Elastic constant C11 and band gap of crystals of four elements

This section looks at 6 crystals of four elements. For each of them, the elastic constant C11 and band gap were calculated with PBEsol, using VASP.

```
crystal     structure  C11 (GPa)  band gap (eV)
ScAl2InN4        R-3m     442.46          1.446
Cs2CdPbI6       Fm-3m      38.46          1.007
MgZn2HgS4        P3m1      94.74          0.966
MgHgTeSe         P3m1      59.01          0.000
NbAlCuPt        F-43m     206.98          0.000
SnPb3Te3Se     P4/mmm      84.78          0.000
```

No clear tendency links the band gap to the elastic constant C11 in these results.